The table gives outward shift of the neighbours and gap between filled and empty levels for 6 point defects in crystals that contain oxygen, calculated with PBEsol in GPAW 26.7.0.

| crystal | crystal structure | defect | mean outward shift of neighbours (Å) | gap between filled and empty levels (eV) |
|---|---|---|---|---|
| YAl3O6 | R3 | Y vacancy, cell of 39 atoms | 0.06 | 0.000 |
| NaCoO2 | P6_3/mmc | Na vacancy, cell of 31 atoms | 0.04 | 0.000 |
| AlCuO2 | P6_3/mmc | Al-on-Cu antisite, cell of 32 atoms | 0.03 | 0.000 |
| KCu3O2 | R-3m | O vacancy, cell of 23 atoms | -0.25 | 1.185 |
| SiGeO4 | Cmmm | Si-on-Ge antisite, −2.25% biaxial strain in the (001) plane, cell of 24 atoms | -0.06 | 3.295 |
| SiO2 | P4_12_12 | O vacancy, cell of 23 atoms | -0.29 | 5.578 |

A larger outward shift of the neighbours tends to go with a smaller gap between filled and empty levels, with some exceptions. An exception is the Si-on-Ge antisite in SiGeO4. Its outward shift of the neighbours, -0.06 Å, is larger than that of the O vacancy in KCu3O2, -0.25 Å, but its gap between filled and empty levels, 3.295 eV, is larger than the 1.185 eV of the O vacancy in KCu3O2.